The table lists density, formation energy and volume per atom for 12 crystals that contain silver. We compute every value with PBE, running CP2K.

```
crystal                density (g/cm³)  formation energy (eV/atom)  volume per atom (Å³)
AgMo (CsCl type)                 10.07                      0.9690                 16.81
Ag2Pt2WMo3 (Pmm2)                14.08                      0.1441                 15.89
TaAgIrMo (Pmm2)                  14.87                      0.0710                 16.11
Ag2As2Te3S3 (Cm)                  4.48                      0.0271                 31.30
Ag3Sn (Pmmn)                      9.27                     −0.0024                 19.82
Li3Ag (I4/mmm)                    3.13                     −0.1422                 17.04
Nb4ZnAl6Ag2Si3 (Pmm2)             5.83                     −0.2722                 16.00
Al8NiAgIr2 (C222)                 6.66                     −0.3837                 15.93
AgCl (rock salt)                  5.31                     −0.5044                 22.40
AgBiO2 (P4mm)                     8.76                     −0.5307                 16.54
Li2NbAgS4 (P-42m)                 2.53                     −0.9423                 28.12
K2NbAgS4 (Fddd)                   2.90                     −1.0520                 29.12
```

When the density goes up, the formation energy mostly goes up with it. Not every pair follows it. AgBiO2 has a density of 8.76 g/cm³ and Ag2As2Te3S3 one of 4.48 g/cm³, but the formation energy of AgBiO2 is −0.5307 eV/atom, which is lower than the 0.0271 eV/atom of Ag2As2Te3S3. Of all these crystals, K2NbAgS4 shows the lowest formation energy at −1.0520 eV/atom, while AgMo reaches 0.9690 eV/atom, the highest formation energy here.